Band gap and effective electron mass across sheets that contain germanium

The table covers 9 sheets that contain germanium. Each row gives the band gap and effective electron mass as calculated with r2SCAN+rVV10 in VASP 6.6.1.

```
crystal,form,band gap (eV),electron mass (mₑ)
GeSnSb4Te8,single layer,0.610,0.1
Ge5Sn3Se4S4,2 layers,0.631,0.3
Ge2Sb4Te5Se3,single layer,0.750,0.1
GeSn2Se3S3,single layer,0.877,0.3
ScGeBiTe4,single layer,1.035,0.5
GeH,single layer,1.575,0.1
GeO,2 layers,1.778,0.4
GeSnS3,single layer,2.228,0.5
ZnGeSn2O4,single layer,2.712,2.0
```

The extremes of the band gap are ZnGeSn2O4 at 2.712 eV and GeSnSb4Te8 at 0.610 eV. There is a tendency for the effective electron mass to be larger where the band gap is larger. An exception to this is GeH compared with Ge5Sn3Se4S4. Its band gap is larger (1.575 eV against 0.631 eV), and still its effective electron mass (0.1 mₑ) is smaller than that of Ge5Sn3Se4S4 (0.3 mₑ). Averaged over the 3 entries that contain selenium, the band gap is 0.753 eV. The remaining crystals average 1.656 eV.